# Calculated volume per atom and density of crystals that contain boron

The table lists the volume per atom and density of 7 crystals that contain boron, calculated with PET-MAD-S 1.6 in UPET.

| crystal | volume per atom (Å³) | density (g/cm³) |
|---|---|---|
| InB2Sb3 (Imm2) | 22.462 | 6.2 |
| Ga2BSb3 (Cc) | 24.677 | 5.8 |
| B2SbAs (P-4m2) | 15.818 | 5.7 |
| Ge2BC2 (I4/mmm) | 12.142 | 4.9 |
| AlBSbAs (Pmc2_1) | 20.478 | 4.8 |
| Al2InBN4 (Pmm2) | 10.564 | 4.6 |
| B5P3N2 (Imm2) | 9.236 | 3.1 |

Across the table, volume per atom and density largely rise together. Ga2BSb3 and InB2Sb3 do not follow this: Ga2BSb3 has the larger volume per atom (24.677 Å³ against 22.462 Å³), but its density is lower (5.8 g/cm³ against 6.2 g/cm³). Density equals the mean atomic mass divided by the volume per atom. With mass in u and volume in Å³, multiplying by 1.6605 gives g/cm³. Ga2BSb3 has the largest volume per atom in the table (24.677 Å³), and B5P3N2 has the smallest volume per atom (9.236 Å³).